## Computed density and effective electron mass for crystals that contain arsenic

We calculate the density and effective electron mass of 9 crystals that contain arsenic with PBE, using Quantum ESPRESSO, and collect the values in the table below. Unlike the other columns, the mean atomic mass requires no calculation beyond the formula.

```
crystal         structure  density (g/cm³)  mean atomic mass (u)  electron mass (mₑ)
LiMnAsO4              I-4              3.4                    29                0.46
Ga2InAsP2           I-4m2              4.6                    65                0.04
CdAs2O6             P-31m              5.6                    40                0.24
SiSbAsO7             P6_3              3.9                    34                0.50
Tl3AsSe3              R3m              7.1                   132                0.36
KAs4IO6            P6/mmm              3.9                    47                0.37
NaBeAs       half-Heusler              3.5                    36                0.37
Al4AsP3O16            I-4              2.3                    22                0.85
Al2Ga2InAs5            Cm              4.6                    68                0.04
```

The density ranges from 2.3 g/cm³ for Al4AsP3O16 to 7.1 g/cm³ for Tl3AsSe3. The table shows a tendency for the mean atomic mass to increase along with the density. CdAs2O6 departs from this tendency: its density is higher than that of Ga2InAsP2 (5.6 g/cm³ against 4.6 g/cm³), yet its mean atomic mass is lower (40 u against 65 u). Density equals the mean atomic mass over the volume per atom. For Ga2InAsP2 the volume per atom is 23.59 Å³, for CdAs2O6 it is 11.75 Å³, and this gap is large enough that Ga2InAsP2 ends up less dense despite its heavier atoms.